The table below holds the Young's modulus, density, elastic constant C11 and volume per atom of 10 crystals that contain nickel. All values were calculated with PBEsol in the unnamed plane-wave code.

| crystal | structure | Young's modulus (GPa) | density (g/cm³) | C11 (GPa) | volume per atom (Å³) |
|---|---|---|---|---|---|
| Ta6AlNi | Pm-3 | 231.5 | 14.726 | 380 | 16.511 |
| Nb3Ni | Pm-3n | 222.3 | 8.797 | 373 | 15.922 |
| Al3NiCu | P3m1 | 214.8 | 4.840 | 238 | 13.941 |
| Al3NiPtRu | P4mm | 234.3 | 9.229 | 268 | 13.068 |
| Al3NiCuRu | P4mm | 217.3 | 6.657 | 252 | 12.649 |
| Al3NiCu2 | P-3m1 | 164.7 | 5.945 | 266 | 12.417 |
| V3Ni | Pm-3n | 268.8 | 7.174 | 406 | 12.239 |
| NbNi3 | P6_3/mmc | 266.9 | 9.388 | 408 | 11.895 |
| Mg2Ni3B | R-3m | 211.7 | 5.704 | 286 | 11.427 |
| MgCoNi2C | P4/mmm | 238.9 | 6.670 | 359 | 10.587 |

Where the Young's modulus is higher, the elastic constant C11 is mostly higher too. A counterexample is Al3NiCu, whose Young's modulus of 214.8 GPa is higher than the 164.7 GPa of Al3NiCu2, while its elastic constant C11, 238 GPa, is lower than the 266 GPa found for Al3NiCu2. Although the Young's modulus of Ta6AlNi (231.5 GPa) is close to that of Al3NiPtRu (234.3 GPa), their elastic constant C11 differs clearly: 380 GPa against 268 GPa. The mean Young's modulus is 198.9 GPa for the 3 crystals that contain copper and 239.2 GPa for all others.